**Calculated minimum direct gap and effective electron mass of crystals of three elements**

For 6 crystals of three elements, the minimum direct gap and effective electron mass were calculated with EV93, using VASP 6.6.1. The values are collected below. Structural relaxation was done first, with HSE06, and the calculations here were run on the resulting structures. The mean atomic mass is read off the formula, so it does not depend on the calculations.

```
crystal,structure,minimum direct gap (eV),electron mass (mₑ),mean atomic mass (u)
Ba3Lu2O6,I4/mmm,3.00,1.2,78.0
Sc2TeS2,Immm,1.46,0.9,56.3
Zn2HgS3,P1,1.43,0.2,71.3
Zn2HgSe3,P1,0.85,0.2,94.7
VAuO3,R-3,0.62,2.4,59.2
Zn2HgTe3,P1,0.42,0.1,119.0
```

In most cases a crystal whose mean atomic mass is higher than another's has an effective electron mass that is smaller. One case against the tendency: Ba3Lu2O6 has a mean atomic mass of 78.0 u and Sc2TeS2 one of 56.3 u, but the effective electron mass of Ba3Lu2O6 (1.2 mₑ) is larger than that of Sc2TeS2 (0.9 mₑ). Averaged over the 3 crystals that contain zinc, the effective electron mass is 0.2 mₑ. Over the rest it is 1.5 mₑ.